### Calculated mean nearest-neighbour distance and electron affinity of films that contain nitrogen

Below are 12 films that contain nitrogen with their mean nearest-neighbour distance and electron affinity, as calculated in CP2K with LDA.

| crystal | crystal structure | film | mean nearest-neighbour distance (Å) | electron affinity (eV) |
|---|---|---|---|---|
| Sc3In2N5(001) | – | 11 Å, In at the surface | 2.22 | 4.390 |
| Sc2InN3(010) | Immm | 4.5 Å | 2.17 | 3.067 |
| YSc2N3(010) | Immm | 4.6 Å | 2.13 | 3.054 |
| GaInSbN(11-20) | R3m | 7.8 Å | 2.13 | 4.519 |
| Sc3Al2N5(001) | – | 11 Å, Al at the surface | 2.07 | 5.448 |
| AlGa2N3(010) | Immm | 4.2 Å | 2.03 | 3.450 |
| Sc2Al3N5(001) | – | 10 Å, Sc at the surface | 2.00 | 2.596 |
| GaN(110) | zinc blende | 8.0 Å | 1.89 | 4.508 |
| AlGaB2N4(11-20) | P3m1 | 4.3 Å | 1.57 | 3.708 |
| AlB2N3(010) | Cm | 7.9 Å | 1.52 | 2.821 |
| NaNO2(010) | Imm2 | 5.4 Å | 1.51 | 4.091 |
| CdCN2(10-10) | R-3m | 6.1 Å | 1.45 | 4.963 |

The mean nearest-neighbour distance ranges from 1.45 Å for CdCN2(10-10) up to 2.22 Å for Sc3In2N5(001). There is no clear pattern linking the mean nearest-neighbour distance to the electron affinity in this table.